# The mean nearest-neighbour distance, density of states near the Fermi level and density of crystals that contain carbon from calculation

Using CP2K and PBE, we determined the mean nearest-neighbour distance, density of states near the Fermi level and density of 12 crystals that contain carbon. The table summarizes these results. Values of the mean atomic mass were taken from the formula of each crystal rather than from the calculations.

| crystal | structure | mean nearest-neighbour distance (Å) | mean atomic mass (u) | DOS within 0.2 eV of the Fermi level (states/eV per atom) | density (g/cm³) |
|---|---|---|---|---|---|
| ZrHf2WC4 | C2/m | 2.250 | 85.0 | 0.30 | 11.8 |
| TiCrC2 | R-3m | 2.076 | 31.0 | 0.50 | 5.6 |
| Ti3VCN3 | Amm2 | 2.096 | 31.1 | 0.43 | 5.4 |
| ZrSi3Ge2C2 | Amm2 | 2.068 | 43.1 | 0.25 | 4.2 |
| HfSi3Ge2C2 | P3m1 | 2.144 | 54.0 | 0.28 | 6.0 |
| HfMoCN | P3m1 | 2.215 | 75.1 | 0.36 | 11.2 |
| MoSi2C3 | Imm2 | 1.912 | 31.4 | 0.46 | 4.6 |
| Zr2CN | R-3m | 2.331 | 52.1 | 0.25 | 6.8 |
| Si3Ge3SnC | Pmm2 | 2.236 | 54.1 | 0.19 | 4.5 |
| TaNbC2 | Cm | 2.253 | 74.5 | 0.81 | 10.7 |
| LaCo2C2 | I4/mmm | 2.152 | 56.2 | 0.50 | 7.6 |
| AlInTeC | R3m | 2.332 | 70.4 | 0.29 | 5.5 |

A higher mean atomic mass was, as a rule, accompanied by a larger mean nearest-neighbour distance. Against this tendency, the mean atomic mass of HfMoCN (75.1 u) exceeded that of Zr2CN (52.1 u), while the mean nearest-neighbour distance of HfMoCN, at 2.215 Å, was smaller than that of Zr2CN, at 2.331 Å.